The table lists the maximum gap near the Fermi level and substitution energy of 8 yttrium-doped crystals that contain oxygen, all calculated with PBEsol in VASP 6.6.1.

```
crystal   crystal structure                                                              defect  max. gap near the Fermi level (eV)  substitution energy (eV)
SnO2               P4_2/mnm                                           Y-doped, cell of 24 atoms                                1.27                     -2.40
MgZn2O3               I-4m2  Y-doped, −2.4% biaxial strain in the (001) plane, cell of 30 atoms                                1.28                     -0.50
ZrHfO4                 Cmmm                                           Y-doped, cell of 24 atoms                                3.91                      2.42
ZrHf3O8                Pmm2                                           Y-doped, cell of 24 atoms                                4.43                      2.57
Mg3Zn5O8                 Pm                                           Y-doped, cell of 32 atoms                                1.45                     -0.71
ZnO             zinc blende                                           Y-doped, cell of 32 atoms                                0.71                     -3.60
SrHfO3               I4/mcm                                           Y-doped, cell of 30 atoms                                4.26                      1.67
TiO2               P4_2/mnm                                           Y-doped, cell of 24 atoms                                2.07                      1.52
```

The maximum gap near the Fermi level and the substitution energy broadly go together: crystals whose maximum gap near the Fermi level is larger mostly have a higher substitution energy. An exception is Y-doped Mg3Zn5O8: its maximum gap near the Fermi level is larger than that of Y-doped MgZn2O3 (1.45 eV against 1.28 eV), yet its substitution energy is lower (-0.71 eV against -0.50 eV). Averaged over the 3 crystals that contain hafnium, the maximum gap near the Fermi level is 4.20 eV, against 1.36 eV for the others. The defects are neutral, and their energies refer to atoms exchanged with the pure elements.